We calculated the band gap and density of 9 crystals that contain oxygen with LDA, using VASP 6.6.1. The table collects the results.

| crystal | structure | band gap (eV) | density (g/cm³) |
|---|---|---|---|
| SnO2 | R3m | 1.4 | 6.880 |
| MnO2 | P6_3/mmc | 0.2 | 4.358 |
| Mg3Si4H2O12 | P-1 | 5.3 | 2.896 |
| BaTiO3 | R3m | 2.4 | 6.236 |
| PbO | P4/nmm | 1.0 | 9.784 |
| SiO2 | P-1 | 5.3 | 1.928 |
| Ba2IrO6F | Fm-3m | 0.0 | 7.732 |
| CdO | rock salt | 0.0 | 8.557 |
| CsMgBiO3 | Cm | 2.6 | 5.355 |

Crystals with a higher density mostly have a smaller band gap. SnO2 and MnO2 go against this. SnO2 has the higher density, 6.880 g/cm³ to 4.358 g/cm³, while its band gap of 1.4 eV is larger than the 0.2 eV of MnO2.